# Films that contain oxygen: calculated electron affinity, minimum direct gap and ionisation energy

Using GPAW with PBE0@PBE, electron affinity, minimum direct gap and ionisation energy were calculated for 15 films that contain oxygen. The table gives the results. Relaxation of the structures was done separately, with PBE, before the runs listed here.

```json
[
  {"crystal": "Sr2HfO4(010)", "crystal structure": "Pbam", "film": "10.3 Å", "electron affinity (eV)": 0.9, "minimum direct gap (eV)": 5.1, "ionisation energy (eV)": 6.00},
  {"crystal": "La2SO2(11-20)", "crystal structure": "P-3m1", "film": "6.1 Å", "electron affinity (eV)": 1.0, "minimum direct gap (eV)": 4.2, "ionisation energy (eV)": 5.09},
  {"crystal": "Cs2O(11-20)", "crystal structure": "R-3m", "film": "12.8 Å", "electron affinity (eV)": 1.0, "minimum direct gap (eV)": 2.6, "ionisation energy (eV)": 3.54},
  {"crystal": "YNbO4(001)", "crystal structure": "P2/c", "film": "10.6 Å", "electron affinity (eV)": 2.6, "minimum direct gap (eV)": 6.3, "ionisation energy (eV)": 8.80},
  {"crystal": "BAsO4(100)", "crystal structure": "I-4", "film": "4.6 Å", "electron affinity (eV)": 2.7, "minimum direct gap (eV)": 5.4, "ionisation energy (eV)": 8.08},
  {"crystal": "MgZnO2(11-20)", "crystal structure": "R-3m", "film": "9.1 Å", "electron affinity (eV)": 3.1, "minimum direct gap (eV)": 3.5, "ionisation energy (eV)": 6.66},
  {"crystal": "SiO2(100)", "crystal structure": "P4_2/mnm", "film": "6.4 Å", "electron affinity (eV)": 3.3, "minimum direct gap (eV)": 7.3, "ionisation energy (eV)": 10.49},
  {"crystal": "Si5S2O8(0001)", "crystal structure": "–", "film": "9 Å, S at the surface", "electron affinity (eV)": 3.5, "minimum direct gap (eV)": 4.9, "ionisation energy (eV)": 8.37},
  {"crystal": "Ga2O3(0001)", "crystal structure": "R-3c", "film": "9.1 Å", "electron affinity (eV)": 3.6, "minimum direct gap (eV)": 5.1, "ionisation energy (eV)": 8.56},
  {"crystal": "AlNO4(100)", "crystal structure": "I-4", "film": "6.9 Å", "electron affinity (eV)": 3.6, "minimum direct gap (eV)": 5.1, "ionisation energy (eV)": 8.74},
  {"crystal": "HfSnO4(001)", "crystal structure": "P2_1/c", "film": "5.4 Å", "electron affinity (eV)": 3.8, "minimum direct gap (eV)": 4.8, "ionisation energy (eV)": 8.57},
  {"crystal": "SiGeO4(100)", "crystal structure": "Cmmm", "film": "6.1 Å", "electron affinity (eV)": 4.5, "minimum direct gap (eV)": 5.5, "ionisation energy (eV)": 10.00},
  {"crystal": "ZnO(10-10)", "crystal structure": "wurtzite", "film": "11.4 Å", "electron affinity (eV)": 4.6, "minimum direct gap (eV)": 3.2, "ionisation energy (eV)": 7.77},
  {"crystal": "In2O3(0001)", "crystal structure": "R-3c", "film": "7.4 Å", "electron affinity (eV)": 4.6, "minimum direct gap (eV)": 3.6, "ionisation energy (eV)": 8.18},
  {"crystal": "Li2NbBiO6(11-20)", "crystal structure": "R-3", "film": "5.3 Å", "electron affinity (eV)": 5.2, "minimum direct gap (eV)": 3.2, "ionisation energy (eV)": 8.38}
]
```

Between Cs2O(11-20) (2.6 eV) and SiO2(100) (7.3 eV) lies the whole spread of minimum direct gap in this table. A higher ionisation energy tends to come with a larger minimum direct gap in this set. Compare Li2NbBiO6(11-20) with Sr2HfO4(010). The ionisation energy of Li2NbBiO6(11-20) is 8.38 eV, that of Sr2HfO4(010) 6.00 eV, and yet the minimum direct gap of Li2NbBiO6(11-20) (3.2 eV) is smaller than that of Sr2HfO4(010) (5.1 eV). Splitting the table, the 3 crystals that contain silicon give a mean minimum direct gap of 5.9 eV, and the remaining ones 4.3 eV.